Point defects in crystals that contain silicon: calculated outward shift of the neighbours and maximum shift of a host atom

For 19 point defects in crystals that contain silicon, the outward shift of the neighbours and maximum shift of a host atom were determined by calculation. The method was LDA and the code was CP2K.

| crystal | crystal structure | defect | mean outward shift of neighbours (Å) | max. shift of a host atom (Å) |
|---|---|---|---|---|
| Si3Sn | R3 | Sn vacancy (site 3 of 3), cell of 23 atoms | -0.59 | 1.95 |
| Si4Ge3Sn | Pmm2 | Ge vacancy (next to 2 Ge and 2 Sn), cell of 31 atoms | -0.43 | 0.56 |
| Si2GeSn | Pmm2 | Sn vacancy, +1.5% biaxial strain in the (001) plane, cell of 31 atoms | -0.36 | 0.49 |
| SiGe7 | P3m1 | Ge vacancy (site 2 of 7), cell of 31 atoms | -0.28 | 0.42 |
| SiGe | Imm2 | Ge vacancy (next to 2 Ge and 2 Si), cell of 31 atoms | -0.28 | 0.33 |
| Si6Ge5Sn | Cm | Si vacancy (site 3 of 6), cell of 23 atoms | -0.26 | 0.56 |
| SiSnS4 | P-4m2 | S vacancy (next to 2 Sn), cell of 23 atoms | -0.22 | 0.23 |
| Si2C | P3m1 | C-on-Si antisite (next to 4 C), cell of 24 atoms | -0.22 | 0.23 |
| TiSi2O6 | C222 | Ti vacancy, cell of 35 atoms | -0.18 | 0.22 |
| Si5Sn | Fmm2 | Si-on-Sn antisite (site 2 of 2), cell of 36 atoms | -0.17 | 0.19 |
| TiNiSi2 | P4/mmm | Ti vacancy, cell of 31 atoms | -0.12 | 0.13 |
| Ge2SiN4 | spinel | Si-on-Ge antisite, cell of 28 atoms | -0.06 | 0.07 |
| Si2Ge | C2/m | Ge-on-Si antisite (next to 2 Ge and 2 Si), −3% biaxial strain in the (001) plane, cell of 36 atoms | 0.03 | 0.03 |
| SiGe3Sn2 | P3m1 | Ge-on-Si antisite, cell of 24 atoms | 0.04 | 0.04 |
| SiGe3Sn2N8 | R3m | Sn-on-Ge antisite, cell of 28 atoms | 0.09 | 0.10 |
| CoNiSi4 | R-3m | Si-on-Co antisite, cell of 24 atoms | 0.11 | 0.12 |
| Si2Ge3Sn | I-4m2 | Sn-on-Ge antisite (next to 2 Si and 2 Sn), +1% biaxial strain in the (001) plane, cell of 54 atoms | 0.11 | 0.11 |
| Ca6SiBiN2 | Fm-3m | Ca vacancy, cell of 39 atoms | 0.14 | 0.17 |
| Si6Ge7Sn | R3 | Sn-on-Si antisite (site 1 of 2), cell of 28 atoms | 0.16 | 0.16 |

In broad terms, the outward shift of the neighbours tends to be smaller where the maximum shift of a host atom is larger. One exception is the Ca vacancy in Ca6SiBiN2 relative to the Si-on-Ge antisite in Ge2SiN4. The maximum shift of a host atom is 0.17 Å for the Ca vacancy in Ca6SiBiN2 and 0.07 Å for the Si-on-Ge antisite in Ge2SiN4, but the outward shift of the neighbours of the Ca vacancy in Ca6SiBiN2, 0.14 Å, is larger than the -0.06 Å of the Si-on-Ge antisite in Ge2SiN4. The outward shift of the neighbours is largest for the Sn-on-Si antisite in Si6Ge7Sn, at 0.16 Å, and smallest for the Sn vacancy in Si3Sn, at -0.59 Å.